# Surface energy and mean nearest-neighbour distance calculated for films that contain germanium

We consider 7 films that contain germanium. Their surface energy and mean nearest-neighbour distance were calculated at the r2SCAN+SOC level with the unnamed plane-wave code and are listed in the table.

```
crystal,crystal structure,film,surface energy (J/m²),mean nearest-neighbour distance (Å)
SrGeF6(110),Fm-3m,11.9 Å,0.57,1.8663
Si6GeC(11-20),R3m,7.4 Å,1.36,2.1621
IrGeP(110),Pmn2_1,10.1 Å,1.38,2.3275
WGe2(101),I4/mmm,15.3 Å,1.47,2.6509
Zr2TaGe2(100),P4/mbm,10.4 Å,2.46,2.6780
BaAg2Ge2(100),I4/mmm,6.8 Å,0.85,2.7296
SrAlGe(11-20),P-6m2,12.9 Å,0.84,2.7814
```

The surface energy does not follow the mean nearest-neighbour distance in any evident way here. A similar mean nearest-neighbour distance does not imply a similar surface energy, as WGe2(101) and Zr2TaGe2(100) show: 2.6509 Å and 2.6780 Å in mean nearest-neighbour distance, but 1.47 J/m² and 2.46 J/m² in surface energy. The values of the surface energy span a range between SrGeF6(110), at 0.57 J/m², and Zr2TaGe2(100), at 2.46 J/m².